Results for band gap, shortest interatomic distance and volume per atom of crystals of space group R3c

For 10 crystals of space group R3c, the band gap, shortest interatomic distance and volume per atom were calculated with PBEsol in the unnamed code, and the results are collected in the following table. With PBEsol, band gaps are usually obtained smaller than the measured values.

| crystal | band gap (eV) | shortest distance (Å) | volume per atom (Å³) |
|---|---|---|---|
| SnTeO3 | 2.18 | 1.945 | 15.6 |
| PbZrO3 | 2.95 | 2.042 | 14.2 |
| LaMoN3 | 1.07 | 1.862 | 12.7 |
| LaWN3 | 0.99 | 1.897 | 12.6 |
| YTaN3 | 0.00 | 1.999 | 12.6 |
| ZnSnO3 | 1.25 | 1.993 | 11.3 |
| AlBiO3 | 2.84 | 1.881 | 11.0 |
| LiNbO3 | 3.51 | 1.882 | 10.5 |
| LiTaO3 | 3.80 | 1.916 | 10.5 |
| LiOsO3 | 0.00 | 1.926 | 9.7 |

For these crystals, knowledge of the band gap gives no clear indication of the shortest interatomic distance. Of the crystals listed, 7 contain oxygen. Their mean band gap is 2.36 eV, against 0.69 eV for the others.